## Crystals that contain calcium and their calculated bulk modulus and band gap

Here we collect 8 crystals that contain calcium together with their bulk modulus and band gap. Every value was calculated with PBE+D3, using CP2K.

| crystal | structure | bulk modulus (GPa) | band gap (eV) |
|---|---|---|---|
| CaO | rock salt | 110.20 | 3.634 |
| Ca3PbO | Pm-3m | 53.77 | 0.000 |
| CaBi3 | Cu3Au type | 45.39 | 0.000 |
| Ca4SbAs | I4mm | 37.19 | 0.000 |
| Ca4BiAs | I4mm | 35.23 | 0.000 |
| CsRbCaZnBr6 | F-43m | 28.73 | 2.491 |
| Cs2CaZnBr6 | Fm-3m | 27.78 | 2.414 |
| CaLi4Se2I2 | P4/mmm | 26.32 | 2.461 |

For these crystals, the bulk modulus does not rise or fall in any regular way with the band gap. As a rule, PBE+D3 underestimates band gaps compared with measurement.